PET-OMAD-S calculations in UPET gave the elastic constant C33, elastic constant C11, elastic constant C44 and bulk modulus listed here for 14 crystals of space group I4/mmm that contain nitrogen.

```
crystal     C33 (GPa)  C11 (GPa)  C44 (GPa)  bulk modulus (GPa)
YGaIn2N4       359.53     268.86      125.2              173.41
Ti2NbN3        581.26     443.78      103.2              258.86
Al3InN4        398.50     355.97      205.3              230.19
ZrTi2CN2       581.99     441.45      127.7              245.75
YAlIn2N4       370.26     280.69      132.6              175.73
Ti2MoN3        544.58     439.89       77.6              273.62
YSc2InN4       337.89     333.02      117.1              182.71
Al2GaN3        391.63     556.05      249.5              252.14
ZrTa2Nb2N5     571.36     480.07       78.1              290.54
Lu3InN4        270.97     258.07      144.2              123.82
Zr2HfN3        542.05     432.73      107.0              253.94
Nb4CN2         388.24     547.24       98.8              251.29
Sc3GaN4        377.42     373.36      159.6              200.19
Ti2WN3         625.44     473.43       76.2              301.77
```

The highest bulk modulus was found for Ti2WN3, at 301.77 GPa. The lowest bulk modulus was that of Lu3InN4, at 123.82 GPa. On the whole, a higher bulk modulus went with a higher elastic constant C33 in this table.

The comparison of Ti2MoN3 with ZrTi2CN2 ran the other way. With 273.62 GPa against 245.75 GPa, Ti2MoN3 had the higher bulk modulus, yet its elastic constant C33 of 544.58 GPa was lower than the 581.99 GPa of ZrTi2CN2. With a bulk modulus of 252.14 GPa, Al2GaN3 was close to Zr2HfN3 at 253.94 GPa. In elastic constant C33, however, the two stood apart, at 391.63 GPa and 542.05 GPa.